Worked example with point defects in crystals that contain gold and their distance to the site's neighbours and change in volume per atom

Each row of the table below is one of 6 point defects in crystals that contain gold. The columns give the distance to the site's neighbours and change in volume per atom, which we calculated with PET-OMAD-S in UPET.

| crystal | crystal structure | defect | mean distance to neighbours (Å) | change in volume (%) |
|---|---|---|---|---|
| KIn6Au4 | P-6m2 | 8.33% Cd | 2.892 | −0.36 |
| Au6GeSn | Pmm2 | Sb-doped, cell of 32 atoms | 2.961 | 0.28 |
| MgAuSb | I-4m2 | 12.5% Sn, −2% biaxial strain in the (001) plane | 2.740 | −0.51 |
| CaAu2Ge2 | I4/mmm | Al-doped, cell of 25 atoms | 2.504 | −0.18 |
| CuAu5Sn6 | C2/m | Ag-doped, cell of 36 atoms | 2.822 | −0.04 |
| Au | fcc | 3.7% In | 2.895 | 0.74 |

The largest change in volume per atom in the table belonged to Au with 3.7% In, with 0.74 %, and the smallest to MgAuSb with 12.5% Sn, with −0.51 %. Next we compared the change in volume per atom with the distance to the site's neighbours. Crystals with a larger change in volume per atom mostly had a larger distance to the site's neighbours as well, though not in every case. Not all crystals followed this. Compared with KIn6Au4 with 8.33% Cd, Al-doped CaAu2Ge2 had a larger change in volume per atom, −0.18 % against −0.36 %, and still a smaller distance to the site's neighbours, 2.504 Å against 2.892 Å.